Computed minimum direct gap, electron affinity and ionisation energy for films that contain arsenic

Here we report calculated minimum direct gap, electron affinity and ionisation energy for 10 films that contain arsenic. All values come from HSE06@PBE calculations run in GPAW 26.7.0. The geometries used throughout were relaxed beforehand with PBEsol, a different method from the one used for the properties.

<table>
<tr><th>crystal</th><th>crystal structure</th><th>film</th><th>minimum direct gap (eV)</th><th>electron affinity (eV)</th><th>ionisation energy (eV)</th></tr>
<tr><td>Al3SbAsP(010)</td><td>Cm</td><td>4.1 Å</td><td>2.635</td><td>3.433</td><td>5.97</td></tr>
<tr><td>Al2InAs2P(100)</td><td>I-4m2</td><td>4.1 Å</td><td>2.405</td><td>3.449</td><td>5.68</td></tr>
<tr><td>GaIn4AsP4(010)</td><td>Cm</td><td>4.1 Å</td><td>2.308</td><td>3.461</td><td>5.77</td></tr>
<tr><td>Al6SbAs3P2(10-10)</td><td>P31m</td><td>12.0 Å</td><td>2.200</td><td>3.565</td><td>5.77</td></tr>
<tr><td>In2AsP(110)</td><td>I-42d</td><td>8.4 Å</td><td>1.650</td><td>3.740</td><td>5.39</td></tr>
<tr><td>Ga2AsP(100)</td><td>Pmn2_1</td><td>7.9 Å</td><td>1.789</td><td>3.837</td><td>5.55</td></tr>
<tr><td>Al2GaAs3(100)</td><td>I-4m2</td><td>10.0 Å</td><td>1.920</td><td>4.212</td><td>5.59</td></tr>
<tr><td>BAs(110)</td><td>zinc blende</td><td>6.7 Å</td><td>2.422</td><td>4.421</td><td>5.61</td></tr>
<tr><td>AlIn2As3(11-20)</td><td>P3m1</td><td>6.3 Å</td><td>1.288</td><td>4.471</td><td>5.43</td></tr>
<tr><td>GaAs(110)</td><td>zinc blende</td><td>6.0 Å</td><td>1.540</td><td>4.574</td><td>5.34</td></tr>
</table>

- At the top end of the electron affinity values sits GaAs(110) with 4.574 eV. At the bottom end is Al3SbAsP(010) with 3.433 eV.
- Broadly, where the electron affinity is larger, the ionisation energy is lower.
- BAs(110) and In2AsP(110) run against this pattern. BAs(110) has the larger electron affinity (4.421 eV vs. 3.740 eV), and still its ionisation energy, 5.61 eV, is higher than the 5.39 eV found for In2AsP(110).
- Averaged over the 6 crystals that contain phosphorus, the electron affinity is 3.581 eV. For the remaining crystals it is 4.420 eV.